Table of maximum atomic spin moment, work function and density of states near the Fermi level for films with (010) faces

The table below lists the maximum atomic spin moment, work function and density of states near the Fermi level I have calculated so far for 11 films with (010) faces, using PBE in VASP.

| crystal | crystal structure | film | max. spin moment of an atom (μB) | work function (eV) | DOS within 0.2 eV of the Fermi level (states/eV per atom) |
|---|---|---|---|---|---|
| Li2CrO3(010) | Cc | 12.7 Å | 2.48 | 4.904 | 0.358 |
| Ti2CrN3(010) | Immm | 8.4 Å | 2.80 | 3.370 | 0.360 |
| TiVO4(010) | Cmmm | 13.1 Å | 1.08 | 5.407 | 0.370 |
| VBiN2F2(010) | Cmmm | 3.8 Å | 0.91 | 5.158 | 0.665 |
| CoTe2(010) | – | 9 Å, Te at the surface | 0.07 | 4.744 | 0.755 |
| FeSb2(010) | – | 10 Å, Sb at the surface | 2.01 | 4.668 | 0.787 |
| FeB(010) | Pnma | 8.8 Å | 1.69 | 4.844 | 0.886 |
| FeCo(010) | – | 10 Å, Fe at the surface | 2.85 | 4.872 | 0.914 |
| NbMn(010) | – | 11 Å, Mn at the surface | 2.15 | 4.388 | 1.002 |
| Fe3Co5W2(010) | – | 10 Å, W at the surface | 2.66 | 4.801 | 1.233 |
| Nb3V2Cr(010) | – | 14 Å, Cr at the surface | 0.94 | 4.371 | 1.401 |

Knowing the maximum atomic spin moment of a crystal here tells me little about its work function. The maximum atomic spin moment ranges from 0.07 μB for CoTe2(010) to 2.85 μB for FeCo(010).